### Results for crystals of three elements: net spin moment per atom, volume per atom and formation energy

Below are calculated net spin moment per atom, volume per atom and formation energy for 10 crystals of three elements. The values come from PBE+U calculations run in VASP.

| crystal | structure | net moment per atom (μB) | volume per atom (Å³) | formation energy (eV/atom) |
|---|---|---|---|---|
| GdHfF7 | P2_1 | 0.778 | 16.4 | -4.31 |
| GdFeO3 | Pnma | 0.000 | 11.8 | -2.83 |
| Sr5Cr3O10 | I4/mmm | 0.062 | 13.9 | -2.65 |
| Sr3Fe2O6 | I4/mmm | 0.000 | 14.3 | -2.55 |
| V8TlO13 | P1 | 0.045 | 11.8 | -2.38 |
| BeFe2O4 | Pnma | 0.000 | 9.7 | -2.10 |
| Cr7PbO12 | R-3 | 1.000 | 10.5 | -2.09 |
| Mn7PbO12 | Im-3 | 1.350 | 10.8 | -1.92 |
| Gd2Al9Ir3 | Cmcm | 0.000 | 17.0 | -0.85 |
| Eu2Cu12P7 | P-3 | 0.653 | 14.7 | -0.30 |

Sorting by net spin moment per atom leaves the formation energy without a recognizable pattern. Averaged over the 3 crystals that contain iron, the net spin moment per atom is 0.000 μB, against 0.555 μB for the rest.